### The elastic constant C11, elastic constant C13 and entropy at 298 K of crystals of space group P3m1

The table lists the elastic constant C11, elastic constant C13 and entropy at 298 K of 10 crystals of space group P3m1. All values were calculated with PBEsol in VASP.

```
crystal,C11 (GPa),C13 (GPa),entropy at 298 K (J/(K·mol of atoms))
GaIn2Sb3,78.1,26,42.6
MgZn2TeS2,99.2,37,32.7
Al2GaSb2P,109.6,32,31.5
CaGaSnH,119.0,21,30.5
CaGaGeH,150.2,22,26.9
Zn2BeS3,140.5,48,24.9
Si2Ge,172.7,37,23.7
CaGaSiH,164.0,24,23.5
Si3Ge,176.4,33,22.8
Si5Ge,178.1,41,21.7
```

Where the elastic constant C11 is higher, the entropy at 298 K is mostly lower. CaGaGeH and Zn2BeS3 break the tendency. With 150.2 GPa, the elastic constant C11 of CaGaGeH is higher than the 140.5 GPa of Zn2BeS3. Its entropy at 298 K, 26.9 J/(K·mol of atoms), is higher than the 24.9 J/(K·mol of atoms) of Zn2BeS3. Going down a group changes one element in CaGaSiH 23.5 J/(K·mol of atoms), CaGaGeH 26.9 J/(K·mol of atoms), CaGaSnH 30.5 J/(K·mol of atoms). The entropy at 298 K increases at each step. For GaIn2Sb3, the entropy at 298 K is 42.6 J/(K·mol of atoms). No other crystal here reaches that. At the other end stands Si5Ge, with 21.7 J/(K·mol of atoms). Averaged over the 4 crystals that contain silicon, the entropy at 298 K is 22.9 J/(K·mol of atoms). Averaged over the others, it is 31.5 J/(K·mol of atoms).